# Calculated values of surface energy and mean nearest-neighbour distance across films with (110) faces

The data set covers 9 films with (110) faces. For each of them the surface energy and mean nearest-neighbour distance were calculated in SevenNet with SevenNet-0, and the results are listed in the table.

| crystal | crystal structure | film | surface energy (J/m²) | mean nearest-neighbour distance (Å) |
|---|---|---|---|---|
| YIr(110) | CsCl type | 4.8 Å | 1.080 | 2.854 |
| PdPt2(110) | I4/mmm | 9.8 Å | 1.560 | 2.749 |
| NbAs(110) | I4_1md | 4.9 Å | 1.136 | 2.608 |
| LiCl(110) | rock salt | 19.7 Å | 0.317 | 2.495 |
| Co(110) | fcc | 16.2 Å | 2.279 | 2.462 |
| MnFeCo2(110) | P4mm | 3.4 Å | 1.800 | 2.390 |
| NiPdSi2(110) | P2_1/m | 8.6 Å | 1.122 | 2.290 |
| LiGaS2(110) | I-42d | 8.0 Å | 0.454 | 2.284 |
| MgZnO2(110) | P4/mmm | 8.5 Å | 0.718 | 2.131 |

Of all entries, Co(110) has the highest surface energy, at 2.279 J/m², while LiCl(110) has the lowest surface energy, at 0.317 J/m². There is no evident connection between the surface energy and the mean nearest-neighbour distance of the crystals listed here.